The table lists density of states near the Fermi level, outward shift of the neighbours and maximum shift of a host atom for 10 point defects in crystals that contain antimony. All values were calculated with PBEsol in VASP.

```
crystal    crystal structure                                      defect  DOS within 0.4 eV of the Fermi level (states/eV per atom)  mean outward shift of neighbours (Å)  max. shift of a host atom (Å)
Nb3Sb                  Pm-3n                Sb vacancy, cell of 31 atoms                                                       0.96                                   0.0                           0.03
SbTe2              CdI2 type         Te-on-Sb antisite, cell of 27 atoms                                                       0.52                                   0.0                           0.05
La4Sb3                 I-43d                Sb vacancy, cell of 27 atoms                                                       1.00                                   0.0                           0.09
Sb2Te3                  Immm  Sb vacancy (site 2 of 2), cell of 29 atoms                                                       0.56                                   0.0                           0.10
In3Sb2As                P3m1         In-on-As antisite, cell of 24 atoms                                                       0.24                                   0.1                           0.13
SbAs                     R3m                Sb vacancy, cell of 31 atoms                                                       0.33                                   0.0                           0.14
AlSb                       –  Al-on-Sb antisite, sheet, cell of 36 atoms                                                       0.50                                  -0.1                           0.25
CaZn2SbAs               P3m1  Zn vacancy (4-fold site), cell of 29 atoms                                                       0.17                                  -0.2                           0.30
Mg6CuSb                 Amm2         Cu-on-Sb antisite, cell of 32 atoms                                                       0.37                                  -0.2                           0.31
PtSb2                   Pa-3                Sb vacancy, cell of 23 atoms                                                       0.31                                  -0.1                           0.36
```

A larger maximum shift of a host atom goes with a lower density of states near the Fermi level in most cases here. This does not hold for the Cu-on-Sb antisite in Mg6CuSb and the In-on-As antisite in In3Sb2As. The Cu-on-Sb antisite in Mg6CuSb has the larger maximum shift of a host atom of the two, 0.31 Å against 0.13 Å. Its density of states near the Fermi level of 0.37 states/eV per atom is higher than the 0.24 states/eV per atom of the In-on-As antisite in In3Sb2As. The mean density of states near the Fermi level is 0.25 states/eV per atom for the 3 crystals that contain arsenic and 0.60 states/eV per atom for the rest.